# Maximum atomic spin moment and density of states near the Fermi level for a set of point defects in crystals that contain nickel

All the values in the table below come from calculations, not measurements: r2SCAN in VASP 6.6.1 was used to work out the maximum atomic spin moment and density of states near the Fermi level of 12 point defects in crystals that contain nickel. The crystal structures used here had already been relaxed with PBEsol, which is a different method.

```
crystal      crystal structure                               defect  max. spin moment of an atom (μB)  DOS within 0.4 eV of the Fermi level (states/eV per atom)
Al2NiO4                 spinel           Au-doped, cell of 28 atoms                              1.78                                                      0.335
SrNi4O8                   R-3m            N-doped, cell of 26 atoms                              1.17                                                      0.336
AlNi3               Cu3Au type                               25% Ge                              0.28                                                      0.621
Fe2Co3Ni3                P-4m2                             16.7% Pd                              3.04                                                      0.631
Fe3Co2Ni                P4/mmm         Ni vacancy, cell of 23 atoms                              3.05                                                      0.700
NiAg2O2                   R-3m                                25% N                              0.75                                                      0.258
Al2CoNi                   Pmma  Co-on-Ni antisite, cell of 32 atoms                              1.00                                                      0.372
FeCoNi                    I4mm                               20% Zn                              2.81                                                      0.713
CoNi                   WC type           Au-doped, cell of 36 atoms                              1.89                                                      0.978
Fe3Ni13                  P-6m2           Co-doped, cell of 48 atoms                              3.11                                                      0.779
Fe2Co2Ni7Pt               Pmm2                             14.3% Cu                              3.11                                                      0.717
MnFeCo3Ni3               P-4m2                             16.7% Cu                              3.47                                                      0.689
```

As a rule, crystals with a larger maximum atomic spin moment also have a higher density of states near the Fermi level, though there are exceptions. Compare MnFeCo3Ni3 with 16.7% Cu with Au-doped CoNi. Although MnFeCo3Ni3 with 16.7% Cu has the larger maximum atomic spin moment of the two (3.47 μB and 1.89 μB), its density of states near the Fermi level of 0.689 states/eV per atom is lower than the 0.978 states/eV per atom of Au-doped CoNi. The density of states near the Fermi level ranges from 0.258 states/eV per atom for NiAg2O2 with 25% N up to 0.978 states/eV per atom for Au-doped CoNi.